### Results for crystals of space group P6/mmm: formation energy, mean nearest-neighbour distance and density of states near the Fermi level

For this table we calculated the formation energy, mean nearest-neighbour distance and density of states near the Fermi level of 10 crystals of space group P6/mmm, using PBEsol as implemented in VASP.

| crystal | formation energy (eV/atom) | mean nearest-neighbour distance (Å) | DOS within 0.2 eV of the Fermi level (states/eV per atom) |
|---|---|---|---|
| Al2InBi3 | 0.174 | 3.01 | 0.490 |
| YCd3Si2 | 0.053 | 2.88 | 0.446 |
| Hf4Al3 | -0.398 | 2.75 | 0.429 |
| LaTiAl4 | -0.353 | 2.75 | 0.605 |
| ThPt5 | -0.793 | 2.74 | 0.754 |
| RhSn | -0.482 | 2.70 | 0.314 |
| NaPt3B | -0.414 | 2.26 | 0.297 |
| AgPt3B | -0.200 | 2.25 | 0.333 |
| MgB2 | -0.140 | 2.01 | 0.232 |
| Mg2WB6 | -0.220 | 1.97 | 0.248 |

Among the crystals in the table, Al2InBi3 has the largest mean nearest-neighbour distance at 3.01 Å, and Mg2WB6 has the smallest at 1.97 Å. Looking at mean nearest-neighbour distance and density of states near the Fermi level side by side, most crystals with a larger mean nearest-neighbour distance also show a higher density of states near the Fermi level. One exception is YCd3Si2. Its mean nearest-neighbour distance is larger than that of ThPt5 (2.88 Å against 2.74 Å), yet its density of states near the Fermi level is lower (0.446 states/eV per atom against 0.754 states/eV per atom). ThPt5 and RhSn have nearly the same mean nearest-neighbour distance (2.74 Å and 2.70 Å), but their densities of states near the Fermi level clearly differ: 0.754 states/eV per atom against 0.314 states/eV per atom.